**Calculated band gap, ionisation energy and electron affinity of films that contain aluminium**

Here we look at 13 films that contain aluminium. For each one, the band gap, ionisation energy and electron affinity were calculated with PBE0@PBE, using GPAW 26.7.0. The crystal structures used here had already been relaxed with PBE, which is a different method.

```
crystal           crystal structure    film  band gap (eV)  ionisation energy (eV)  electron affinity (eV)
Al5GaN6(10-10)                 P31m  14.1 Å            4.9                    7.15                   2.282
AlB2N3(100)                   I-4m2   5.4 Å            4.4                    7.18                   2.797
AlGaWO6(100)                P-42_1m   9.2 Å            4.0                    9.24                   5.218
Al3PN2(110)                  Cmc2_1   5.0 Å            3.5                    6.84                   3.311
Al2GaInN4(010)                   Cm   6.5 Å            3.4                    6.81                   3.427
AlGa5N6(10-10)                 P31m   4.8 Å            3.2                    6.79                   3.540
GaAlP2(11-20)                  P3m1   7.8 Å            3.2                    6.50                   3.332
AlGa4As5(010)                    Cm   4.1 Å            3.0                    6.08                   3.104
InAlN2(110)                   I-42d   6.7 Å            2.6                    6.42                   3.800
AlIn2AsP2(11-20)               P3m1   6.2 Å            1.9                    6.06                   4.144
AlGa2P2N(100)                  Imm2   5.5 Å            1.8                    5.94                   4.155
Al3Ga2As2P3(100)               Imm2   5.9 Å            1.7                    6.24                   4.535
AlInAs2(11-20)                  R3m   6.3 Å            1.7                    5.86                   4.196
```

There is a tendency here: the higher the ionisation energy, the larger the band gap. It does not hold for every pair. Not every pair follows this. The band gap of AlGaWO6(100) (4.0 eV) is smaller than that of Al5GaN6(10-10) (4.9 eV), even though AlGaWO6(100) has a higher ionisation energy, 9.24 eV against 7.15 eV. The 4 crystals that contain arsenic have a mean band gap of 2.1 eV, while the rest have a mean of 3.4 eV.